**Crystals of space group F-43m that contain oxygen: mean nearest-neighbour distance and formation energy**

Given below are mean nearest-neighbour distance and formation energy of 15 crystals of space group F-43m that contain oxygen, as calculated with MACE-MPA-0 using MACE. The mean atomic mass is not a calculated result. It follows from the formula.

| crystal | mean atomic mass (u) | mean nearest-neighbour distance (Å) | formation energy (eV/atom) |
|---|---|---|---|
| HfNbSnPbO6 | 69 | 2.22 | −2.32 |
| TiSnO4 | 38 | 1.84 | −2.31 |
| GeCO4 | 25 | 1.44 | −1.11 |
| TiGeO4 | 31 | 1.76 | −2.46 |
| SrCaScGeO6 | 34 | 2.10 | −2.69 |
| BaTiSnPbO6 | 61 | 2.17 | −2.38 |
| BaSrZrRuO6 | 51 | 2.20 | −2.65 |
| NaSrNbBiO6 | 51 | 2.22 | −2.19 |
| RbNaTa4O12 | 57 | 2.13 | −2.64 |
| NaClO4 | 20 | 1.73 | −0.64 |
| BaSrHfRuO6 | 60 | 2.20 | −2.72 |
| BaCaLuAsO6 | 52 | 2.10 | −2.73 |
| Be4TeO7 | 23 | 1.67 | −2.33 |
| TiSiO4 | 23 | 1.66 | −3.04 |
| SrMgTaAlO6 | 42 | 2.07 | −2.93 |

Down one group of the periodic table, with all else fixed, the mean nearest-neighbour distance increases steadily: TiSiO4 1.66 Å, TiGeO4 1.76 Å, TiSnO4 1.84 Å. A larger mean nearest-neighbour distance mostly goes with a higher mean atomic mass here. Against this trend, the mean atomic mass of NaSrNbBiO6 (51 u) is lower than that of BaTiSnPbO6 (61 u), even though the mean nearest-neighbour distance of NaSrNbBiO6 (2.22 Å) is larger than that of BaTiSnPbO6 (2.17 Å). Similar mean nearest-neighbour distance does not imply similar mean atomic mass, as shown by SrCaScGeO6 (2.10 Å, 34 u) and RbNaTa4O12 (2.13 Å, 57 u).